# Computed density, minimum direct gap and effective hole mass for crystals that contain strontium

For 8 crystals that contain strontium, the table gives the density, minimum direct gap and effective hole mass as MS2 calculations in VASP 6.6.1 yield them.

| crystal | density (g/cm³) | minimum direct gap (eV) | hole mass (mₑ) |
|---|---|---|---|
| SrTe (rock salt) | 4.76 | 2.80 | 0.4 |
| SrMg2N2 (P-3m1) | 3.82 | 2.11 | 0.5 |
| SrCaZr2O6 (I-42m) | 4.99 | 4.11 | 1.1 |
| Sr2TiPbO6 (Amm2) | 6.27 | 1.82 | 1.2 |
| Sr2ZrHfO6 (C2/m) | 6.53 | 4.16 | 2.1 |
| SrAs2O6 (P-31m) | 4.87 | 4.21 | 3.4 |
| SrSb2O6 (P-31m) | 5.39 | 3.68 | 3.9 |
| SrBi2O6 (P-31m) | 6.85 | 1.77 | 4.1 |

The minimum direct gap ranges from 1.77 eV for SrBi2O6 to 4.21 eV for SrAs2O6. In this set, the density does not follow the minimum direct gap in any recognizable way. The minimum direct gap hardly separates Sr2ZrHfO6 from SrAs2O6, at 4.16 eV and 4.21 eV, while the density does, at 6.53 g/cm³ and 4.87 g/cm³. The minimum direct gap drops step by step as one element descends its group: SrAs2O6 4.21 eV, SrSb2O6 3.68 eV, SrBi2O6 1.77 eV.